For 17 films that contain silicon we ran r2SCAN+SOC calculations in the unnamed code. The table shows the resulting density of states near the Fermi level and work function. Before running these calculations, we relaxed all structures with r2SCAN.

| crystal | crystal structure | film | DOS within 0.2 eV of the Fermi level (states/eV per atom) | work function (eV) |
|---|---|---|---|---|
| ThRh2Si2(100) | I4/mmm | 4.1 Å | 0.854 | 4.43 |
| W2MoSi4Ge2(100) | Fmm2 | 6.9 Å | 0.641 | 4.33 |
| PdPtSiGe(010) | Pmc2_1 | 18.3 Å | 0.331 | 4.23 |
| TiTaSi4(100) | Amm2 | 5.3 Å | 0.603 | 4.68 |
| SiSn2Pb(010) | P2_1/m | 8.9 Å | 0.307 | 4.55 |
| TiTa2Si2(100) | P4/mbm | 13.2 Å | 0.552 | 4.31 |
| IrRuSi2(110) | P4/mmm | 19.0 Å | 0.399 | 4.84 |
| BaPdSiGe2(100) | I4mm | 4.5 Å | 0.571 | 3.54 |
| ThOs2Si2(100) | I4/mmm | 8.4 Å | 0.623 | 4.34 |
| W2MoSi6(100) | C2/m | 7.8 Å | 0.481 | 4.58 |
| ThPt2Si2(100) | P4/nmm | 4.3 Å | 0.713 | 4.33 |
| TaSi2(11-20) | P6_222 | 4.0 Å | 0.566 | 4.62 |
| ThCu2Si2(100) | P4/nmm | 6.1 Å | 0.611 | 4.07 |
| ThSi2(110) | I4_1/amd | 7.2 Å | 0.477 | 3.75 |
| Ti2SiGe(010) | C2/m | 3.6 Å | 1.183 | 3.85 |
| Th3Si2(101) | P4/mbm | 5.4 Å | 1.086 | 3.14 |
| NbWSi2C4(11-20) | P3m1 | 6.3 Å | 0.173 | 4.25 |

We do not see any clear link between density of states near the Fermi level and work function for these crystals. Among these crystals, Ti2SiGe(010) has the highest density of states near the Fermi level (1.183 states/eV per atom) and NbWSi2C4(11-20) the lowest (0.173 states/eV per atom). Compare BaPdSiGe2(100) and TaSi2(11-20). Their density of states near the Fermi level is close (0.571 states/eV per atom versus 0.566 states/eV per atom), while their work function is not (3.54 eV versus 4.62 eV).